Comparing volume per atom, bulk modulus and shear modulus across crystals of four elements

All of the numbers in the following table come from calculations with MACE-MPA-0, run in MACE 0.3.16. They give the volume per atom, bulk modulus and shear modulus of 10 crystals of four elements.

```
crystal      structure  volume per atom (Å³)  bulk modulus (GPa)  shear modulus (GPa)
Al3AsP2O12          C2                 14.26               24.22                 29.7
Ga4Sb2AsP           Cm                 25.74               55.52                 30.4
La2YScO6          Amm2                 15.35              124.28                 49.1
NiPdSiGe          P2_1                 14.29              135.67                 53.4
ZnCo3Au3Pd        P4mm                 14.64              153.48                 56.5
AlGaCu2O4         P312                 10.87              148.54                 62.8
Al5NiPt2Ru2       P4mm                 13.67              191.90                 67.0
MnFeCo9Pt         P3m1                 11.66              166.84                 83.3
Ta3CrMo2N6        P3m1                 10.26              366.86                154.6
WMo2Si5Ge           Cm                 13.82              249.48                175.1
```

If we sort the table by bulk modulus, Ta3CrMo2N6 comes out on top with 366.86 GPa, and Al3AsP2O12 sits at the bottom with 24.22 GPa. The shear modulus and the bulk modulus generally go up together here: where the shear modulus is higher, the bulk modulus is usually higher too. An exception can be found in AlGaCu2O4 and ZnCo3Au3Pd. With 62.8 GPa, AlGaCu2O4 has a higher shear modulus than ZnCo3Au3Pd with 56.5 GPa, yet its bulk modulus (148.54 GPa) is lower than the bulk modulus of ZnCo3Au3Pd (153.48 GPa). It can also help to split the table into groups. The 3 crystals that contain oxygen have a mean bulk modulus of 99.01 GPa, while the rest have a mean of 188.54 GPa.

Calculations like these cannot tell us whether every one of these crystals can actually be made, and some of them exist only on paper.